Results for crystals of the ReO3 type: shear modulus, lattice parameter a and transverse speed of sound

For each of 9 crystals of the ReO3 type, the shear modulus, lattice parameter a and transverse speed of sound were calculated with PET-MAD-S 1.6 using UPET 0.3.1 and are given in the table below.

```
crystal  shear modulus (GPa)   a (Å)  transverse speed of sound (km/s)
WSe3                      23  4.8895                               1.9
InF3                      37  4.1320                               3.0
ScF3                      42  4.0305                               4.0
WO3                      118  3.7955                               4.1
MoO3                     109  3.7915                               5.0
ReO3                     131  3.7461                               4.2
TcO3                     127  3.7325                               5.2
OsO3                     129  3.7315                               4.1
AlF3                      77  3.5991                               5.1
```

The extremes of transverse speed of sound are 5.2 km/s for TcO3 and 1.9 km/s for WSe3. Most crystals with a higher transverse speed of sound show a smaller lattice parameter a.

One exception is MoO3 against OsO3: MoO3 has the higher transverse speed of sound (5.0 km/s against 4.1 km/s), yet its lattice parameter a is larger (3.7915 Å against 3.7315 Å). For the 5 crystals that contain oxygen, the mean transverse speed of sound is 4.5 km/s, compared with 3.5 km/s for the others.